The table lists the effective hole mass, effective electron mass and band gap of 10 crystals that contain mercury, calculated with PBE in SIESTA 5.4.2. Before these calculations, r2SCAN relaxes the crystal structures. The mean atomic mass is not a result of the calculations but follows from the formula.

| crystal | structure | hole mass (mₑ) | electron mass (mₑ) | band gap (eV) | mean atomic mass (u) |
|---|---|---|---|---|---|
| AgHgAsS3 | Cc | 0.973 | 0.608 | 1.33 | 79.93 |
| Ga2HgSe4 | I-4 | 0.273 | 0.122 | 1.18 | 93.70 |
| Cd2HgSeS2 | Cm | 0.163 | 0.060 | 0.51 | 94.75 |
| MgCd3HgSe5 | Cm | 0.190 | 0.067 | 0.65 | 95.70 |
| Ga3InHg2Se8 | C2 | 0.266 | 0.119 | 1.04 | 96.92 |
| MgZnCd6Hg2Se10 | P1 | 0.162 | 0.057 | 0.53 | 97.75 |
| ZnCd3HgSe5 | Cm | 0.126 | 0.044 | 0.41 | 99.81 |
| GaInHgSe4 | I-4 | 0.263 | 0.108 | 0.99 | 100.15 |
| GaIn3Hg2Se8 | C2 | 0.246 | 0.108 | 0.88 | 103.37 |
| In2HgSe4 | I-4 | 0.235 | 0.100 | 0.81 | 106.59 |

AgHgAsS3 has the largest effective electron mass in the table, 0.608 mₑ, and ZnCd3HgSe5 the smallest, 0.044 mₑ. In most pairs of crystals, the one with the larger effective electron mass also has the larger effective hole mass.